## Calculated mean nearest-neighbour distance and net spin moment per atom of sheets that contain chromium

This table gives the mean nearest-neighbour distance and net spin moment per atom of 11 sheets that contain chromium. The figures were calculated, using PBE within the unnamed code.

| crystal | mean nearest-neighbour distance (Å) | net moment per atom (μB) |
|---|---|---|
| CrPt3Se8 | 2.5218 | 0.19 |
| CrPtSe4 | 2.5151 | 0.39 |
| Cr3PtSe8 | 2.5027 | 0.57 |
| Cr4Si2GeSnSe12 | 2.4225 | 0.60 |
| Cr2SiGeSe6 | 2.3909 | 0.60 |
| CrS2 | 2.3494 | 0.68 |
| CrSe2 | 2.4895 | 0.72 |
| CrTe2 | 2.7042 | 0.81 |
| Cr2InFeO4F4 | 2.0086 | 0.88 |
| VCr3Cl4O4 | 2.0997 | 0.92 |
| CrInFe2Cl4O4 | 2.1172 | 0.96 |

The largest net spin moment per atom in the table belongs to CrInFe2Cl4O4, at 0.96 μB, and the smallest to CrPt3Se8, at 0.19 μB. As a general trend, a crystal with a larger net spin moment per atom tends to have a smaller mean nearest-neighbour distance.

The trend does not hold for CrTe2 and Cr4Si2GeSnSe12. Although the net spin moment per atom of CrTe2 is larger (0.81 μB against 0.60 μB), its mean nearest-neighbour distance of 2.7042 Å is larger than the 2.4225 Å of Cr4Si2GeSnSe12. The 3 crystals that contain platinum have a mean net spin moment per atom of 0.38 μB, the others a mean of 0.77 μB.